A look at density and mean nearest-neighbour distance in crystals of space group P4/mmm that contain copper

The table below lists the density and mean nearest-neighbour distance of 13 crystals of space group P4/mmm that contain copper, all calculated with SevenNet-l3i5 in SevenNet.

| crystal | density (g/cm³) | mean nearest-neighbour distance (Å) |
|---|---|---|
| LiScCu2O4 | 4.856 | 2.018 |
| CaCuO2 | 4.685 | 2.081 |
| SrCuO2 | 5.609 | 2.138 |
| HfVCu2O4 | 8.272 | 2.179 |
| Ba2CuHgO4 | 6.610 | 2.181 |
| Al2Cu | 3.997 | 2.512 |
| Al2CuRu | 6.647 | 2.586 |
| AlCu3 | 7.253 | 2.602 |
| TiCuRu2 | 9.258 | 2.625 |
| Al3Cu | 4.001 | 2.673 |
| Al5CuW2 | 7.976 | 2.687 |
| Al5Cu | 3.550 | 2.732 |
| Y2InCu | 6.037 | 3.169 |

No crystal in the table exceeds the mean nearest-neighbour distance of Y2InCu, at 3.169 Å, and none falls below that of LiScCu2O4, at 2.018 Å. There is no clear trend linking density and mean nearest-neighbour distance among these crystals.